Collected here are 15 point defects in crystals that contain phosphorus together with their change in volume per atom and distance to the site's neighbours, as calculated in the chgnet package with CHGNet 0.3.0.

| crystal | crystal structure | defect | change in volume (%) | mean distance to neighbours (Å) |
|---|---|---|---|---|
| SrRuP2O8 | C2/m | As-doped, cell of 36 atoms | 0.94 | 1.730 |
| GaIn3P4 | P-43m | S-doped, cell of 32 atoms | 0.87 | 2.614 |
| AlIn3P3N | Amm2 | 25% Ge | 0.40 | 2.375 |
| Al5GaAs2P4 | Cm | Sb-doped, cell of 36 atoms | 1.46 | 2.645 |
| GaInAsP | R3m | Pb-doped, cell of 28 atoms | 3.18 | 2.782 |
| Fe2P | P-62m | 8.33% Ni | 0.48 | 2.692 |
| Al2InPN2 | P3m1 | 12.5% C | 0.42 | 2.071 |
| InBPN | P3m1 | 25% Sn | 6.72 | 2.398 |
| B6PN5 | R3 | C-doped, cell of 48 atoms | −0.12 | 1.582 |
| In5AsP4 | R3m | S-doped, cell of 40 atoms | 0.55 | 2.680 |
| AlP | zinc blende | Cl-doped, cell of 54 atoms | −0.30 | 2.657 |
| In3SbP2 | P3m1 | Ge-doped, cell of 24 atoms | −1.71 | 2.673 |
| FePS | P2_1/c | 12.5% Si | 1.23 | 2.318 |
| AlPO4 | I-4 | Ge-doped, cell of 30 atoms | 3.42 | 1.754 |
| Ga5Sb4P | R3m | 6.67% Ge | 0.19 | 2.650 |

Knowing the distance to the site's neighbours of one of these crystals tells us little about its change in volume per atom. AlIn3P3N with 25% Ge and InBPN with 25% Sn have nearly the same distance to the site's neighbours, 2.375 Å and 2.398 Å, but clearly different changes in volume per atom, 0.40 % and 6.72 %. If we separate the 3 crystals that contain arsenic from the rest, their mean distance to the site's neighbours is 2.702 Å, compared with 2.293 Å for the rest. At 2.782 Å, the distance to the site's neighbours of Pb-doped GaInAsP is the largest in the table. At the other end stands C-doped B6PN5, whose distance to the site's neighbours of 1.582 Å is the smallest.